## Density of states near the Fermi level, volume per atom and Fermi velocity of crystals that contain carbon

This table holds the density of states near the Fermi level, volume per atom and Fermi velocity that I calculated for 10 crystals that contain carbon. The calculations were done with PBEsol in GPAW.

\begin{tabular}{lrrr}
\hline
crystal & DOS within 0.2 eV of the Fermi level (states/eV per atom) & volume per atom (Å³) & mean Fermi velocity (×10⁵ m/s) \\
\hline
MgPbSeC (R3m) & 0.25 & 22.6 & 2.69 \\
TaGeSnC (Pmm2) & 0.50 & 19.2 & 4.72 \\
TiBeTeC (R3m) & 0.65 & 15.0 & 3.40 \\
Nb2CN (P3m1) & 0.69 & 13.3 & 3.67 \\
TaWC2 (P-6m2) & 0.38 & 12.4 & 6.57 \\
TiWC (P3m1) & 0.35 & 12.3 & 2.19 \\
Ti2CN (R3m) & 0.41 & 12.3 & 4.04 \\
MoSiC2 (P3m1) & 0.43 & 11.4 & 3.71 \\
HfNbCN (R3m) & 0.32 & 11.3 & 6.79 \\
TaVC2 (R-3m) & 0.41 & 9.9 & 4.94 \\
\hline
\end{tabular}

The highest density of states near the Fermi level in the table belongs to Nb2CN (0.69 states/eV per atom), the lowest to MgPbSeC (0.25 states/eV per atom). The density of states near the Fermi level and the volume per atom do not appear to be related in any clear way here.